# Results for crystals that contain sulfur: mean nearest-neighbour distance and density

For 11 crystals that contain sulfur, the mean nearest-neighbour distance and density were calculated with PBEsol, using VASP 6.6.1. The results are given in the table below. The mean atomic mass is not a result of the calculations, but follows directly from the formula.

```
crystal            mean nearest-neighbour distance (Å)  density (g/cm³)  mean atomic mass (u)
InBH4S (F-43m)                                    1.65             3.96                 23.10
ZrTi3S4O4 (Cm)                                    2.02             3.10                 35.59
Li3BiS3 (R3c)                                     2.41             4.06                 46.57
BeAg2SiS4 (C2)                                    2.17             4.21                 47.63
AlGaIn2S6 (P-6m2)                                 2.43             4.17                 51.87
LuVS4 (I4_1/amd)                                  2.22             4.38                 59.03
Zn4CdSe3S2 (R3m)                                  2.39             5.05                 67.50
Ba2CdTeS6 (I4/m)                                  2.65             4.58                 70.70
Fe2Te3S (Pm)                                      2.39             7.83                 87.76
CdHg3S4 (R3m)                                     2.54             6.90                105.30
Pb6TeS5 (P3m1)                                    2.90             6.39                127.59
```

The table shows a tendency for the mean nearest-neighbour distance to be larger in crystals whose mean atomic mass is higher. An exception is found in LuVS4 and Li3BiS3: although the mean atomic mass of LuVS4 is higher (59.03 u against 46.57 u), its mean nearest-neighbour distance is smaller than that of Li3BiS3 (2.22 Å against 2.41 Å). The tendency is also not followed by Fe2Te3S relative to AlGaIn2S6. At 87.76 u, the mean atomic mass of Fe2Te3S is higher than that of AlGaIn2S6 (51.87 u), whereas the mean nearest-neighbour distance of Fe2Te3S, at 2.39 Å, is smaller than that of AlGaIn2S6, at 2.43 Å. The mean nearest-neighbour distance ranges from 1.65 Å for InBH4S to 2.90 Å for Pb6TeS5.